**Crystals of three elements compared by density and mean nearest-neighbour distance**

Calculated with vdW-DF-cx in SIESTA 5.4.2, the density and mean nearest-neighbour distance of 16 crystals of three elements are collected in the table below. Unlike the other columns, the mean atomic mass is taken from the formula rather than calculated.

```
crystal      structure  mean atomic mass (u)  density (g/cm³)  mean nearest-neighbour distance (Å)
Na5InS4         P2_1/m                  35.8            2.519                                2.659
K2SnF6           P-3m1                  34.5            3.659                                2.198
AlAgS2           I-42d                  49.7            3.871                                2.348
BeSnS2            P4mm                  48.0            4.072                                2.417
MgZnO2             R3m                  30.4            4.149                                1.988
AlAgSe2          I-42d                  73.2            4.882                                2.479
GaInO2            Cmmm                  54.1            4.971                                2.021
In2SbAs          P-4m2                 106.6            5.511                                2.724
YNi2Si2         I4/mmm                  52.5            5.913                                2.441
Cd2HgTe3         I-4m2                 134.7            6.301                                2.843
CdSnO2          P2_1/m                  65.8            6.401                                2.154
CoNiSi    half-Heusler                  48.6            6.414                                2.305
Cd2TeSe         P4/nmm                 107.8            7.074                                2.832
ZrPtSe4           P2/m                 100.4            7.385                                2.596
BiSbTe            P3m1                 152.8            7.567                                3.064
Li2InPt          F-43m                  80.9            8.336                                2.757
```

Of all entries, BiSbTe has the largest mean nearest-neighbour distance at 3.064 Å, while MgZnO2 has the smallest at 1.988 Å. Crystals with a larger mean nearest-neighbour distance mostly have a higher mean atomic mass as well, though not in every case. Against the tendency, Na5InS4 shows a larger mean nearest-neighbour distance than CdSnO2 (2.659 Å vs. 2.154 Å), while its mean atomic mass is lower (35.8 u vs. 65.8 u). Comparing BeSnS2 with GaInO2 gives another exception. The mean nearest-neighbour distance is larger for BeSnS2 (2.417 Å, compared with 2.021 Å for GaInO2), yet the mean atomic mass of BeSnS2 is lower (48.0 u, compared with 54.1 u for GaInO2).